Density of states near the Fermi level, lattice parameter c and Fermi velocity of crystals of the WC type from calculation

Here you find 9 crystals of the WC type with their density of states near the Fermi level, lattice parameter c and Fermi velocity, each calculated with SCAN in VASP.

```
crystal  DOS within 0.2 eV of the Fermi level (states/eV per atom)  c (Å)  mean Fermi velocity (×10⁵ m/s)
NbC                                                          0.803   2.88                           3.726
AlP                                                          0.269   3.02                          12.508
MoN                                                          0.523   2.84                           6.575
LuTe                                                         0.957   3.94                           3.926
YTe                                                          1.291   4.04                           2.838
AlAg                                                         0.237   4.31                           9.948
AgRu                                                         0.757   4.80                           5.305
TaC                                                          0.766   2.85                           3.937
TiAl                                                         0.785   4.58                           3.887
```

AgRu has the largest lattice parameter c in the table, 4.80 Å, and MoN has the smallest, 2.84 Å. The Fermi velocity goes up and down with no clear dependence on the lattice parameter c.